## Crystals of space group Pmm2 that contain phosphorus: band gap, formation energy and lattice parameter a

For 8 crystals of space group Pmm2 that contain phosphorus, the band gap, formation energy and lattice parameter a are given in the following table. The values were obtained from calculations with WC in SIESTA.

```
crystal,band gap (eV),formation energy (eV/atom),a (Å)
InSbAsP,0.0,0.000,4.0022
Ga2In2AsP3,0.6,-0.263,4.0447
Ga3As2P,0.8,-0.342,3.9782
Al2In2AsP3,1.3,-0.373,4.0547
GaIn3P4,0.7,-0.234,4.1012
GaIn3SbP3,0.0,-0.151,4.1951
GaInAsP,0.2,-0.258,4.0805
In2B2AsP3,0.0,0.066,3.5847
```

The formation energy does not follow the lattice parameter a in any clear way for the crystals listed here. The largest lattice parameter a in the table is found for GaIn3SbP3 (4.1951 Å), and the smallest lattice parameter a for In2B2AsP3 (3.5847 Å). Clearly different values of formation energy are obtained for InSbAsP (0.000 eV/atom) and Ga3As2P (-0.342 eV/atom), even though their lattice parameter a is nearly the same (4.0022 Å and 3.9782 Å).